We calculated the effective electron mass, Young's modulus, Debye temperature and effective hole mass of 8 crystals of two elements with r2SCAN, using VASP, and collected the results in the table below.

```json
[
  {"crystal": "MgSe", "structure": "wurtzite", "electron mass (mₑ)": 0.22, "Young's modulus (GPa)": 47.30, "elastic Debye temperature (K)": 261.1, "hole mass (mₑ)": 0.6},
  {"crystal": "SrSe", "structure": "rock salt", "electron mass (mₑ)": 0.39, "Young's modulus (GPa)": 73.49, "elastic Debye temperature (K)": 271.8, "hole mass (mₑ)": 0.5},
  {"crystal": "SrI2", "structure": "fluorite", "electron mass (mₑ)": 0.52, "Young's modulus (GPa)": 19.03, "elastic Debye temperature (K)": 120.8, "hole mass (mₑ)": 0.6},
  {"crystal": "BiO2", "structure": "C2/c", "electron mass (mₑ)": 0.69, "Young's modulus (GPa)": 116.85, "elastic Debye temperature (K)": 303.8, "hole mass (mₑ)": 2.0},
  {"crystal": "Y2O3", "structure": "P-3m1", "electron mass (mₑ)": 0.79, "Young's modulus (GPa)": 140.77, "elastic Debye temperature (K)": 431.3, "hole mass (mₑ)": 0.9},
  {"crystal": "HfO2", "structure": "fluorite", "electron mass (mₑ)": 0.85, "Young's modulus (GPa)": 327.28, "elastic Debye temperature (K)": 511.9, "hole mass (mₑ)": 0.7},
  {"crystal": "ZrO2", "structure": "fluorite", "electron mass (mₑ)": 0.85, "Young's modulus (GPa)": 301.01, "elastic Debye temperature (K)": 641.6, "hole mass (mₑ)": 0.7},
  {"crystal": "FeP2", "structure": "Pnnm", "electron mass (mₑ)": 1.27, "Young's modulus (GPa)": 393.64, "elastic Debye temperature (K)": 806.0, "hole mass (mₑ)": 1.7}
]
```

Of the crystals listed, FeP2 had the highest Young's modulus (393.64 GPa) and SrI2 the lowest (19.03 GPa). Crystals with a higher Debye temperature mostly showed a higher Young's modulus as well. The comparison of ZrO2 with HfO2 ran counter to this: a Debye temperature of 641.6 K against 511.9 K came with a Young's modulus of 301.01 GPa against 327.28 GPa, so the Young's modulus of ZrO2 was lower.